The table below lists elastic constant C44, density and elastic constant C11 for 15 crystals that contain arsenic, all calculated at the SevenNet-l3i5 level with SevenNet.

| crystal | structure | C44 (GPa) | density (g/cm³) | C11 (GPa) |
|---|---|---|---|---|
| GaNi5As | P4/mmm | 72.96 | 8.42 | 223.9 |
| Ti2NbAs2C | P3m1 | 79.79 | 6.44 | 205.7 |
| Cr3NiAs4 | P-3m1 | 64.44 | 6.75 | 161.4 |
| BaFe2AsP | I4mm | 35.37 | 6.17 | 154.9 |
| GaAlAs2 | P4/mmm | 19.21 | 5.39 | 111.0 |
| Ga4SbAs2P | R3m | 26.44 | 4.97 | 103.7 |
| KLi2AsO4 | I-42m | 29.57 | 3.03 | 98.3 |
| Al2GaSbAs2 | I-4m2 | 32.75 | 4.20 | 96.5 |
| NaCuAs | P6_3/mmc | 14.41 | 4.31 | 95.8 |
| GaInAs2 | P3m1 | 22.64 | 5.18 | 83.0 |
| Na2LiAsO4 | P-6m2 | 39.40 | 3.30 | 76.7 |
| Ca3TiAs2C | P-6m2 | 27.59 | 3.43 | 76.0 |
| Al5Sb4As | R3m | 16.49 | 3.99 | 73.9 |
| KCuAs | P6_3/mmc | 11.03 | 3.89 | 69.7 |
| CoHgAsBr | P3m1 | 3.70 | 7.26 | 38.5 |

With some exceptions, the crystals whose elastic constant C44 is higher also show a higher elastic constant C11. For Na2LiAsO4 and GaAlAs2, things go the other way: Na2LiAsO4 leads in elastic constant C44 with 39.40 GPa against 19.21 GPa, but its elastic constant C11 is lower, at 76.7 GPa compared with 111.0 GPa. Among these crystals, GaNi5As has the highest elastic constant C11 (223.9 GPa) and CoHgAsBr the lowest (38.5 GPa).

Whether each of these crystals can actually be made is not shown by such calculations. Some of them exist only on paper.